Crystals of space group Pmn2_1 that contain antimony: lattice parameter a and density

In this section we compare 6 crystals of space group Pmn2_1 that contain antimony. With MACE-MPA-0+D3(BJ) in MACE, we calculate their lattice parameter a and density, which the table lists. The formula of each crystal fixes its mean atomic mass, so this column is not a result of the calculations.

| crystal | mean atomic mass (u) | a (Å) | density (g/cm³) |
|---|---|---|---|
| NbSbO4 | 46.4 | 3.968 | 4.89 |
| Sb4Se5S | 91.4 | 3.985 | 5.62 |
| Ga2SbP | 73.0 | 4.070 | 5.00 |
| Sb2SeSI2 | 101.4 | 4.120 | 5.44 |
| GaAlSb2 | 85.1 | 4.338 | 4.90 |
| GaInSb2 | 107.0 | 4.459 | 5.64 |

Crystals with a higher mean atomic mass tend to have a larger lattice parameter a as well. Sb4Se5S does not follow this trend. Its mean atomic mass is higher than that of Ga2SbP (91.4 u against 73.0 u), but its lattice parameter a is smaller (3.985 Å against 4.070 Å).

Of all the crystals here, GaInSb2 shows the largest lattice parameter a, at 4.459 Å, while NbSbO4 shows the smallest lattice parameter a, at 3.968 Å. Taking the 3 crystals that contain gallium as one group, we obtain a mean lattice parameter a of 4.289 Å. The other crystals give 4.024 Å.